## Elastic constant C13 and elastic constant C11 across a set of crystals of space group P-6m2

We calculated the elastic constant C13 and elastic constant C11 of 10 crystals of space group P-6m2 with PET-MAD-S 1.6, running the calculations in UPET. The table gathers the results. The mean atomic mass was not calculated in the usual sense. You can get it from the formula alone.

\begin{tabular}{lrrr}
\hline
crystal & mean atomic mass (u) & C13 (GPa) & C11 (GPa) \\
\hline
Li2VAgO4 & 29.6 & 12 & 104.8 \\
Na2BrN & 35.0 & 5 & 16.4 \\
Nb2Mo3N5 & 54.4 & 138 & 438.5 \\
SnPF & 56.2 & 55 & 118.0 \\
TaVN2 & 65.0 & 96 & 584.3 \\
Mg2IBr3 & 69.2 & 11 & 30.2 \\
Y2AlAs3 & 71.6 & 37 & 138.0 \\
SnPbP2 & 97.0 & 17 & 54.4 \\
HfWN2 & 97.6 & 132 & 520.2 \\
Lu2AlAs3 & 100.3 & 39 & 149.4 \\
\hline
\end{tabular}

Start by finding the ends of the range. Nb2Mo3N5 has the highest elastic constant C13 in the table, 138 GPa, and Na2BrN has the lowest elastic constant C13, 5 GPa. As a rough rule, crystals with a higher elastic constant C11 also tend to have a higher elastic constant C13. TaVN2 and Nb2Mo3N5 run against this tendency. TaVN2 has the higher elastic constant C11 of the two (584.3 GPa and 438.5 GPa), while its elastic constant C13 is lower (96 GPa and 138 GPa). A mean elastic constant C13 of 93 GPa for the 4 crystals that contain nitrogen stands against 28 GPa for all the others.